Comparing crystals of space group Pmm2 by density, formation energy and mean nearest-neighbour distance

The following table holds results for 6 crystals of space group Pmm2, namely their density, formation energy and mean nearest-neighbour distance. These were computed with PBE+D3(BJ) in VASP.

```
crystal    density (g/cm³)  formation energy (eV/atom)  mean nearest-neighbour distance (Å)
GaB7P4N4              2.71                       -0.32                                 1.60
ZrTaGe2O8             6.99                       -2.20                                 1.96
ZrMoPCl               6.21                       -0.74                                 2.52
ZrMoPBr               6.69                       -0.64                                 2.57
TaW2SnSe8             8.26                       -0.39                                 2.57
ZrMoPI                7.02                       -0.49                                 2.64
```

At 2.64 Å, the mean nearest-neighbour distance of ZrMoPI is the largest in this set, while GaB7P4N4 has the smallest mean nearest-neighbour distance, 1.60 Å. As a general tendency, the density and the mean nearest-neighbour distance rise together: crystals whose density is higher usually have a larger mean nearest-neighbour distance.

One exception is ZrTaGe2O8 compared with ZrMoPCl: its density is higher, 6.99 g/cm³ against 6.21 g/cm³, but its mean nearest-neighbour distance of 1.96 Å is smaller than the 2.52 Å of ZrMoPCl. The series ZrMoPCl 2.52 Å, ZrMoPBr 2.57 Å, ZrMoPI 2.64 Å differs only in one element, taken further down the same group each time. Along it, the mean nearest-neighbour distance increases at every step.